We begin with a table of 12 single layers that contain tellurium, giving the band gap, ionisation energy and electron affinity of each as calculated with LAK in the program VASP 6.6.1. It should be borne in mind that the atomic positions and cell shapes come from a prior relaxation with PBEsol.

```
crystal      band gap (eV)  ionisation energy (eV)  electron affinity (eV)
WMo2Te6                1.3                   4.772                     3.5
Sb2Te3                 0.9                   4.754                     3.8
CuTe2I                 1.2                   5.164                     4.0
W2MoTe6                1.3                   4.698                     3.4
PtSnTeSeS2             0.6                   5.124                     4.5
WTe2                   1.4                   4.630                     3.2
WMoTe2Se2              1.5                   4.910                     3.5
MoTe2                  1.4                   4.845                     3.5
Bi4Sb2Te4S5            1.0                   5.476                     4.5
CuTe2Cl                1.1                   5.101                     4.0
GaIn5Te5Se             1.7                   5.672                     3.9
GeTe                   0.4                   3.763                     3.3
```

As a general tendency, where the ionisation energy is higher, the electron affinity is larger too. This does not hold for every pair. Although the ionisation energy of GaIn5Te5Se (5.672 eV) is higher than that of PtSnTeSeS2 (5.124 eV), the electron affinity of GaIn5Te5Se is smaller: 3.9 eV against 4.5 eV. No crystal in the table exceeds the ionisation energy of GaIn5Te5Se, which is 5.672 eV, and none falls below that of GeTe, which is 3.763 eV.